The table lists the maximum atomic spin moment and defect formation energy of 6 point defects in crystals that contain nickel. All values were calculated with PBEsol in VASP 6.6.1.

```json
[
  {"crystal": "TiCdNi", "crystal structure": "P-62m", "defect": "Ti vacancy, cell of 26 atoms", "max. spin moment of an atom (μB)": 0.097, "defect formation energy (eV)": 2.00},
  {"crystal": "GeNi2O4", "crystal structure": "spinel", "defect": "H interstitial, cell of 29 atoms", "max. spin moment of an atom (μB)": 1.504, "defect formation energy (eV)": 0.99},
  {"crystal": "FeNi", "crystal structure": "Fmmm", "defect": "Ni vacancy (next to 7 Fe and 5 Ni), cell of 31 atoms", "max. spin moment of an atom (μB)": 2.689, "defect formation energy (eV)": 1.90},
  {"crystal": "AlCoNiRu", "crystal structure": "F-43m", "defect": "Al-on-Ni antisite, cell of 32 atoms", "max. spin moment of an atom (μB)": 0.949, "defect formation energy (eV)": -1.90},
  {"crystal": "CoNiCu4", "crystal structure": "R-3m", "defect": "Ni-on-Co antisite, cell of 24 atoms", "max. spin moment of an atom (μB)": 1.410, "defect formation energy (eV)": -0.75},
  {"crystal": "VNiSi", "crystal structure": "half-Heusler", "defect": "Ni interstitial, cell of 25 atoms", "max. spin moment of an atom (μB)": 0.747, "defect formation energy (eV)": -0.26}
]
```

The maximum atomic spin moment and the defect formation energy show no clear relation in this table. The defect formation energy is highest for the Ti vacancy in TiCdNi, at 2.00 eV. It is lowest for the Al-on-Ni antisite in AlCoNiRu, at -1.90 eV.

The defect energies assume neutral defects. Atoms are exchanged with the pure elements.